# Computed volume per atom, formation energy and density for crystals that contain carbon

For 6 crystals that contain carbon, the volume per atom, formation energy and density were calculated with r2SCAN using VASP, and the results are collected below. The mean atomic mass was obtained from the formula of each crystal, not calculated.

| crystal | structure | volume per atom (Å³) | formation energy (eV/atom) | density (g/cm³) | mean atomic mass (u) |
|---|---|---|---|---|---|
| Ta3Nb3CN5 | Pm | 11.56 | -1.2281 | 10.8 | 75 |
| Zr2Ta3C5 | I4/mmm | 11.85 | -0.8574 | 11.0 | 79 |
| Ta3Nb3C5N | Pm | 11.97 | -0.4367 | 10.4 | 75 |
| Zr3HfC4 | Pm-3m | 12.92 | -1.0968 | 8.0 | 63 |
| Ta4PtSnC4 | P3m1 | 15.85 | -0.0033 | 11.4 | 109 |
| SnPb3C2 | P-3m1 | 25.22 | 0.8746 | 8.4 | 127 |

- Ta3Nb3CN5 sits at the bottom of the volume per atom range with 11.56 Å³, and SnPb3C2 at the top with 25.22 Å³.
- Crystals with a higher formation energy tend to have a larger volume per atom as well.
- Zr2Ta3C5 runs against this trend: its formation energy is higher than that of Zr3HfC4 (-0.8574 eV/atom against -1.0968 eV/atom), yet its volume per atom is smaller (11.85 Å³ against 12.92 Å³).